# Point defects in crystals that contain scandium: defect formation energy, outward shift of the neighbours and maximum shift of a host atom

Listed are 12 point defects in crystals that contain scandium and their defect formation energy, outward shift of the neighbours and maximum shift of a host atom. The calculations used MACE-MPA-0 and were carried out in MACE.

```
crystal     crystal structure                                                                      defect  defect formation energy (eV)  mean outward shift of neighbours (Å)  max. shift of a host atom (Å)
ScInO3               P6_3/mmc                                         Sc-on-In antisite, cell of 30 atoms                         -4.56                                  -0.1                          0.054
Sc7AlN8                  Cmmm                           Al-on-Sc antisite (site 3 of 3), cell of 32 atoms                          2.36                                  -0.1                          0.082
Sc8Se                   P-62m                                 Sc vacancy (12-fold site), cell of 26 atoms                          1.23                                   0.0                          0.122
ScAl2GaP4              P4/mmm  Ga-on-Sc antisite, +3% biaxial strain in the (001) plane, cell of 32 atoms                          2.83                                  -0.1                          0.123
Sc3InN4                I4/mmm                         N vacancy (next to 2 In and 4 Sc), cell of 31 atoms                          1.98                                   0.0                          0.138
ScAlInN3                 P3m1                                         Al-on-In antisite, cell of 24 atoms                         -2.47                                  -0.1                          0.151
YScSiO5                    C2                                  O vacancy (site 2 of 10), cell of 31 atoms                          6.84                                   0.2                          0.213
ScAl2N3                  Immm                                                Al vacancy, cell of 29 atoms                          5.30                                   0.2                          0.222
Sc2GaN3                  P3m1                                  Sc vacancy (site 3 of 4), cell of 35 atoms                          7.50                                   0.2                          0.374
ScAl3O6                    R3                                  Al vacancy (site 2 of 3), cell of 39 atoms                         10.98                                   0.1                          0.461
Sc3AlGa2N6                 Cm                                  Ga vacancy (site 1 of 2), cell of 35 atoms                          4.76                                   0.3                          0.500
YSc4Al2N7                  Cm                                  Sc vacancy (site 4 of 4), cell of 41 atoms                          7.01                                   0.2                          0.879
```

As a rule here, the maximum shift of a host atom is larger in crystals whose defect formation energy is higher. Compare the Al-on-Sc antisite in Sc7AlN8 with the Al-on-In antisite in ScAlInN3. With 2.36 eV against -2.47 eV, the Al-on-Sc antisite in Sc7AlN8 has the higher defect formation energy. Its maximum shift of a host atom, however, is smaller, at 0.082 Å against 0.151 Å.

Taken as a group, the 3 crystals that contain indium have a mean defect formation energy of -1.68 eV. The remaining crystals have a mean of 5.42 eV. The defect formation energy is highest for the Al vacancy in ScAl3O6, at 10.98 eV, and lowest for the Sc-on-In antisite in ScInO3, at -4.56 eV. Each defect is neutral, and its energy assumes that atoms are exchanged with the pure elements.